## Calculated elastic constant C13 and elastic constant C44 of crystals of space group I-42m

The following table contains calculated elastic constant C13 and elastic constant C44 for 9 crystals of space group I-42m. All calculations used PET-OMat-S and were run in UPET.

<table>
<tr><th>crystal</th><th>C13 (GPa)</th><th>C44 (GPa)</th></tr>
<tr><td>Rb3SbSe4</td><td>10.81</td><td>2</td></tr>
<tr><td>Ga2InCuTe4</td><td>27.46</td><td>2</td></tr>
<tr><td>Ag3PTe4</td><td>35.92</td><td>18</td></tr>
<tr><td>TiCdCu2S4</td><td>62.92</td><td>23</td></tr>
<tr><td>AlFe6AsN2</td><td>77.88</td><td>63</td></tr>
<tr><td>Zr2HfVO8</td><td>90.22</td><td>15</td></tr>
<tr><td>Mn2AlAgO4</td><td>95.64</td><td>40</td></tr>
<tr><td>Al2GaBN4</td><td>151.33</td><td>194</td></tr>
<tr><td>Re3P</td><td>180.38</td><td>71</td></tr>
</table>

As a rule, though not in every case, the elastic constant C44 is higher for crystals whose elastic constant C13 is higher. Zr2HfVO8 and TiCdCu2S4 provide a counterexample. The elastic constant C13 of Zr2HfVO8 is higher (90.22 GPa against 62.92 GPa), but the elastic constant C44 of Zr2HfVO8 is lower (15 GPa against 23 GPa). Across the table, the elastic constant C13 is highest for Re3P (180.38 GPa) and lowest for Rb3SbSe4 (10.81 GPa).